Here is a table of 10 crystals of space group Pbca with their mean nearest-neighbour distance and formation energy, all calculated with MACE-MPA-0 in MACE.

| crystal | mean nearest-neighbour distance (Å) | formation energy (eV/atom) |
|---|---|---|
| GeO2 | 1.889 | -1.742 |
| ZnSb | 2.688 | -0.021 |
| TiO2 | 1.884 | -3.194 |
| ZnAs | 2.483 | -0.116 |
| CdSb | 2.851 | -0.046 |
| ZrO2 | 2.080 | -3.491 |
| SnO2 | 2.070 | -1.770 |
| NiP | 2.263 | -0.441 |
| NbO2 | 2.081 | -2.558 |
| TaO2 | 2.056 | -2.720 |

In most cases, a crystal whose formation energy is higher also has a mean nearest-neighbour distance that is larger. The trend does not hold everywhere. GeO2 has a higher formation energy than ZrO2 (-1.742 eV/atom vs. -3.491 eV/atom), and still its mean nearest-neighbour distance (1.889 Å) is smaller than that of ZrO2 (2.080 Å).